Results for the minimum direct gap, effective hole mass and volume per atom of crystals of two elements

Calculations with SCAN in GPAW 26.7.0 gave the minimum direct gap, effective hole mass and volume per atom for 9 crystals of two elements, which are tabulated below.

| crystal | structure | minimum direct gap (eV) | hole mass (mₑ) | volume per atom (Å³) |
|---|---|---|---|---|
| PbTe | rock salt | 0.86 | 0.097 | 34.06 |
| SiSn | zinc blende | 0.95 | 0.105 | 27.01 |
| SnC | zinc blende | 0.93 | 0.177 | 16.00 |
| GeC | zinc blende | 3.67 | 0.318 | 11.98 |
| BaTe | rock salt | 2.32 | 0.414 | 44.12 |
| Na3P | P6_3/mmc | 0.98 | 0.442 | 22.94 |
| ZnS | wurtzite | 2.78 | 0.491 | 19.34 |
| TlF | rock salt | 2.25 | 0.491 | 21.23 |
| CaS | rock salt | 3.65 | 0.529 | 23.02 |

- Across the table, the minimum direct gap and the effective hole mass mostly increased together.
- The tendency did not hold for GeC compared with TlF: with a larger minimum direct gap (3.67 eV against 2.25 eV), GeC had a smaller effective hole mass, 0.318 mₑ against 0.491 mₑ.
- Among these crystals, the minimum direct gap was largest for GeC, with 3.67 eV, and smallest for PbTe, with 0.86 eV.
- The effective hole mass of GeC (0.318 mₑ) and that of CaS (0.529 mₑ) differed clearly, although their minimum direct gap was nearly the same, at 3.67 eV and 3.65 eV.